Calculated volume per atom and minimum optical phonon frequency of crystals of three elements

This table lists 9 crystals of three elements with their volume per atom and minimum optical phonon frequency. All values were calculated with r2SCAN in the unnamed code.

\begin{tabular}{lrrr}
\hline
crystal & structure & volume per atom (Å³) & min. optical phonon at Γ (cm⁻¹) \\
\hline
InAuS2 & I-42d & 24.16 & -41 \\
ZrTiO4 & Pmc2\_1 & 18.54 & 32 \\
Al2Ga3As5 & R3m & 22.81 & 46 \\
In2SbN & P-4m2 & 23.95 & 59 \\
GaInP2 & Pmn2\_1 & 22.86 & 66 \\
Ba3P2O8 & R-3m & 14.73 & 67 \\
TaWC & P3m1 & 13.09 & 138 \\
TiCo6Mo & P-6m2 & 11.13 & 147 \\
Nb2AsP & P-6m2 & 16.79 & 206 \\
\hline
\end{tabular}

Of all entries, InAuS2 has the largest volume per atom (24.16 Å³) and TiCo6Mo the smallest (11.13 Å³). A higher minimum optical phonon frequency usually comes with a smaller volume per atom in this table, with some exceptions. Against this tendency, In2SbN has a higher minimum optical phonon frequency than ZrTiO4 (59 cm⁻¹ against 32 cm⁻¹) but a larger volume per atom (23.95 Å³ against 18.54 Å³). Where the table gives a negative phonon frequency, read it as imaginary. This indicates that the structure, in the form used here, is not stable.